### Energy above the bulk and mean nearest-neighbour distance across sheets that contain lead

For 11 sheets that contain lead, the table gives the energy above the bulk and mean nearest-neighbour distance as calculated with PET-MAD-S 1.6+D3(BJ) in UPET.

| crystal | form | energy above the bulk (J/m²) | mean nearest-neighbour distance (Å) |
|---|---|---|---|
| PbI2 | 3 layers | 0.2 | 3.24 |
| SnPb3I8 | 2 layers | 0.2 | 3.22 |
| MgPb3I8 | single layer | 0.2 | 3.11 |
| HgPbTe2 | 2 layers | 0.2 | 2.89 |
| ZnPbTeSe | 4 layers | 0.3 | 2.68 |
| ZnPbSe2 | single layer | 0.3 | 2.57 |
| TiPbCl6 | single layer | 0.2 | 2.40 |
| CdPb3O4 | single layer | 0.4 | 2.28 |
| SnPbO2 | single layer | 0.4 | 2.25 |
| SnPb3O4 | single layer | 0.4 | 2.18 |
| SiPbCS | 2 layers | 0.3 | 2.03 |

At 3.24 Å, the mean nearest-neighbour distance of PbI2 is the largest in the table. At 2.03 Å, that of SiPbCS is the smallest. Where the mean nearest-neighbour distance is larger, the energy above the bulk is usually lower. Compare CdPb3O4 and SiPbCS: the mean nearest-neighbour distance of CdPb3O4 is larger (2.28 Å against 2.03 Å), but its energy above the bulk is higher (0.4 J/m² against 0.3 J/m²).